Here are 9 films that contain niobium. The columns show density of states near the Fermi level and work function. These are calculated values. The method is PBE, and the program is VASP 6.6.1.

| crystal | crystal structure | film | DOS within 0.2 eV of the Fermi level (states/eV per atom) | work function (eV) |
|---|---|---|---|---|
| NbMo(110) | CsCl type | 13.7 Å | 0.82 | 4.5 |
| TiNb2C3(010) | Immm | 6.7 Å | 0.26 | 3.5 |
| NbB(001) | Cmcm | 6.3 Å | 0.35 | 3.5 |
| NbW(110) | – | 9 Å, W at the surface | 0.87 | 4.7 |
| NbWMo(010) | Fmm2 | 11.4 Å | 0.83 | 4.5 |
| NbZn3(111) | – | 9 Å, Zn at the surface | 0.70 | 4.2 |
| NbW2Mo(010) | Imm2 | 9.1 Å | 0.71 | 4.6 |
| NbAl5(10-10) | P6_322 | 8.7 Å | 0.54 | 3.9 |
| NbW2Mo3(010) | Amm2 | 6.8 Å | 0.93 | 4.7 |

The work function and the density of states near the Fermi level tend to rise together. A larger work function usually comes with a higher density of states near the Fermi level. Some crystals may not follow. Not every pair fits. NbW2Mo(010) has the larger work function, 4.6 eV compared with 4.5 eV for NbWMo(010). Its density of states near the Fermi level, 0.71 states/eV per atom, is lower than the 0.83 states/eV per atom of NbWMo(010). Split the table into two groups. The 4 crystals that contain tungsten have a mean density of states near the Fermi level of 0.83 states/eV per atom. The rest average 0.53 states/eV per atom. NbW2Mo3(010) has the highest density of states near the Fermi level in the table, at 0.93 states/eV per atom. TiNb2C3(010) has the lowest, at 0.26 states/eV per atom.